## Crystals of space group P6_3/mmc compared by minimum direct gaps

Using the unnamed code and HSE06, the minimum direct gaps were calculated for 6 crystals of space group P6_3/mmc, as listed in the table below. Each crystal structure had first been relaxed with rVV10, and these calculations build on that. The column for the mean atomic mass is taken from the formula rather than from the calculations.

| crystal | mean atomic mass (u) | minimum direct gap (eV) |
|---|---|---|
| AlP | 29.0 | 1.814 |
| GaP | 50.3 | 1.556 |
| MoTe2 | 117.0 | 1.385 |
| WTe2 | 146.3 | 1.350 |
| BP | 20.9 | 0.526 |
| B3SbN2 | 30.4 | 0.319 |

No clear link between the minimum direct gap and the mean atomic mass shows up in these results. In the series BP 0.526 eV, AlP 1.814 eV, GaP 1.556 eV, only one element changes, moving down its group, but the minimum direct gap follows no single direction.